Table of density and volume per atom for crystals that contain carbon

This table covers 17 crystals that contain carbon. Its columns hold the density and volume per atom, which we obtain from PET-OMat-S+D3(BJ) calculations in UPET.

\begin{tabular}{lrr}
\hline
crystal & density (g/cm³) & volume per atom (Å³) \\
\hline
H4CN2O (Pnma) & 1.491 & 8.36 \\
H2C9S2Br2N2 (P-1) & 2.493 & 14.18 \\
K4PbTeC (R3m) & 2.974 & 40.14 \\
SiC (zinc blende) & 3.246 & 10.26 \\
Ge2CO6 (C222) & 3.543 & 13.19 \\
TiSiC2 (P6\_3mc) & 3.574 & 11.61 \\
CBr4 (C2/c) & 3.676 & 29.96 \\
Rb2PdC2 (P-3m1) & 3.814 & 26.24 \\
GeSiC2 (P6\_3mc) & 4.675 & 11.08 \\
GeSiC2 (P-4m2) & 4.684 & 11.06 \\
TiGeC2 (P6\_3mc) & 4.773 & 12.57 \\
SiSnC2 (P3m1) & 5.413 & 13.10 \\
VInC2 (P6\_3mc) & 5.714 & 13.79 \\
SiGe7Sn2C10 (C2) & 5.930 & 12.52 \\
SnC (P6\_3mc) & 6.771 & 16.03 \\
VBiC2 (P6\_3mc) & 7.261 & 16.23 \\
HfSiC2 (P3m1) & 7.378 & 12.97 \\
\hline
\end{tabular}

The density ranges from 1.491 g/cm³ for H4CN2O to 7.378 g/cm³ for HfSiC2. Across the table, the density and the volume per atom vary without a clear pattern between them. We obtain the density by dividing the mean atomic mass by the volume per atom. If the mass is in u and the volume in Å³, a factor of 1.6605 converts the result to g/cm³. Splitting the table, we find a mean density of 6.038 g/cm³ among the 3 crystals that contain tin and 4.235 g/cm³ among the remaining ones.